Below are the ionisation energy, mean nearest-neighbour distance and surface energy of 17 films that contain niobium. All values come from PBEsol calculations run in GPAW.

```
crystal	crystal structure	film	ionisation energy (eV)	mean nearest-neighbour distance (Å)	surface energy (J/m²)
NbSi2BiO8(100)	I-4m2	6.8 Å	6.638	1.73	0.51
NbVO5(010)	Cm	3.7 Å	6.861	1.73	0.53
Nb2O5(010)	Pmmn	12.9 Å	5.812	1.84	0.74
NbVBi2O8(100)	I-4m2	3.7 Å	7.304	1.85	0.37
NbCuO3(11-20)	R-3c	7.7 Å	5.620	1.87	0.92
NbInO4(001)	P2/c	5.1 Å	6.952	1.90	1.15
YNbO4(100)	P2_1	5.1 Å	6.786	1.96	0.98
Sc2TaNbO8(001)	Immm	10.3 Å	7.065	1.97	0.56
Nb2SeCO2(100)	P2_1	5.4 Å	5.229	1.97	0.82
NbGaC2(11-20)	P-3m1	3.5 Å	4.641	2.00	1.91
YNbSN2(11-20)	P-6m2	5.5 Å	5.407	2.10	1.03
Ba2LaNbO6(010)	C2/m	6.1 Å	4.649	2.13	0.91
LiNbS3(11-20)	R-3	12.3 Å	6.261	2.34	0.37
LiNbS2(11-20)	P6_3/mmc	6.7 Å	4.018	2.41	1.68
TaNbAs2(010)	Imm2	3.4 Å	4.974	2.50	1.98
KLiNb2Se4(11-20)	P-3m1	7.0 Å	3.323	2.61	1.11
NbBiTe4(100)	Pmn2_1	7.6 Å	4.838	2.71	0.31
```

The ionisation energy ranges from 3.323 eV for KLiNb2Se4(11-20) to 7.304 eV for NbVBi2O8(100). In general, a larger mean nearest-neighbour distance goes with a lower ionisation energy in this table. Sc2TaNbO8(001) is an exception to this: its mean nearest-neighbour distance is larger than that of Nb2O5(010) (1.97 Å against 1.84 Å), yet its ionisation energy is higher (7.065 eV against 5.812 eV). LiNbS3(11-20) and Nb2SeCO2(100) also run against the tendency. The mean nearest-neighbour distance of LiNbS3(11-20) is larger, at 2.34 Å compared with 1.97 Å, but its ionisation energy, 6.261 eV, is higher than that of Nb2SeCO2(100) (5.229 eV). A mean ionisation energy of 6.292 eV is found for the 10 crystals that contain oxygen. The other crystals average 4.780 eV.